### Crystals that contain chlorine: volume per atom and density

Using PET-OMat-S in UPET 0.3.1, volume per atom and density were calculated for 9 crystals that contain chlorine, and the table gives the results. The column of mean atomic mass follows from the formula alone.

| crystal | volume per atom (Å³) | density (g/cm³) | mean atomic mass (u) |
|---|---|---|---|
| KBa2PCl2 (P-6m2) | 35.61 | 3.2 | 69.27 |
| CsKLiLaCl6 (F-43m) | 31.05 | 2.8 | 53.06 |
| Ca2AsCl (P3m1) | 30.48 | 2.6 | 47.63 |
| Cd2SbCl (R-3m) | 28.00 | 5.7 | 95.51 |
| PbClF (half-Heusler) | 24.07 | 6.0 | 87.22 |
| Cs2InCuCl6 (Fm-3m) | 27.75 | 3.9 | 65.69 |
| CsInCl2 (Cmcm) | 37.82 | 3.5 | 79.66 |
| Ca2CuI2Cl4 (I4/mmm) | 32.87 | 3.0 | 59.92 |
| NaAg3Cl4 (P-43m) | 28.33 | 3.6 | 61.05 |

With 37.82 Å³, CsInCl2 has the largest volume per atom in the table, while PbClF has the smallest, 24.07 Å³. In most cases, the density is lower where the volume per atom is larger. CsInCl2 runs against this: its volume per atom is larger than that of Ca2AsCl (37.82 Å³ against 30.48 Å³), yet its density, 3.5 g/cm³, is higher than the 2.6 g/cm³ of Ca2AsCl. Density equals mean atomic mass divided by volume per atom. CsInCl2 has the larger volume per atom, but its atoms average 79.66 u against 47.63 u for Ca2AsCl, which makes CsInCl2 the denser of the two. With a volume per atom of 28.00 Å³ and 27.75 Å³, Cd2SbCl and Cs2InCuCl6 are close, but their density differs clearly, 5.7 g/cm³ against 3.9 g/cm³.